This table contains 12 films that contain nickel. Their density of states near the Fermi level, work function, surface energy and mean nearest-neighbour distance were computed with PBE in GPAW.

\begin{tabular}{lrrrrrr}
\hline
crystal & crystal structure & film & DOS within 0.2 eV of the Fermi level (states/eV per atom) & work function (eV) & surface energy (J/m²) & mean nearest-neighbour distance (Å) \\
\hline
NiB(001) & Cmcm & 6.0 Å & 0.34 & 5.17 & 2.485 & 1.93 \\
Co2NiSi6(100) & Immm & 7.6 Å & 0.54 & 4.99 & 1.581 & 2.33 \\
CoNiTe4(10-10) & P-3m1 & 6.6 Å & 0.81 & 4.94 & 0.445 & 2.51 \\
NiSiGe(110) & half-Heusler & 5.9 Å & 0.56 & 4.83 & 0.996 & 2.39 \\
Ni2SiGe(110) & Pmm2 & 4.6 Å & 0.40 & 4.75 & 0.816 & 2.35 \\
NiPdGe2(100) & Pmn2\_1 & 8.8 Å & 0.50 & 4.53 & 1.211 & 2.40 \\
FeCoNi2B2(110) & Fmm2 & 3.6 Å & 0.81 & 4.50 & 2.320 & 1.95 \\
NiPdSiGe(100) & Pmn2\_1 & 5.1 Å & 0.42 & 4.46 & 1.232 & 2.33 \\
NiPdBi2(10-10) & P-3m1 & 7.4 Å & 0.86 & 4.29 & 0.652 & 2.70 \\
Ga2Ni3Sn2(001) & C2/m & 9.8 Å & 0.35 & 4.23 & 0.784 & 2.46 \\
Al3Ni2(0001) & P-3m1 & 9.8 Å & 0.27 & 4.12 & 1.677 & 2.43 \\
ZrHfNiP(010) & P2\_1/m & 3.6 Å & 1.17 & 3.58 & 2.064 & 2.43 \\
\hline
\end{tabular}

In most cases, the surface energy is lower where the mean nearest-neighbour distance is larger. The tendency is not followed by Al3Ni2(0001) and Ni2SiGe(110). Although the mean nearest-neighbour distance of Al3Ni2(0001) is larger (2.43 Å against 2.35 Å), its surface energy is higher than that of Ni2SiGe(110) (1.677 J/m² against 0.816 J/m²). The mean nearest-neighbour distance ranges from 1.93 Å for NiB(001) to 2.70 Å for NiPdBi2(10-10). Although the mean nearest-neighbour distance is almost equal for NiPdGe2(100) (2.40 Å) and ZrHfNiP(010) (2.43 Å), the surface energy differs markedly, being 1.211 J/m² and 2.064 J/m² respectively.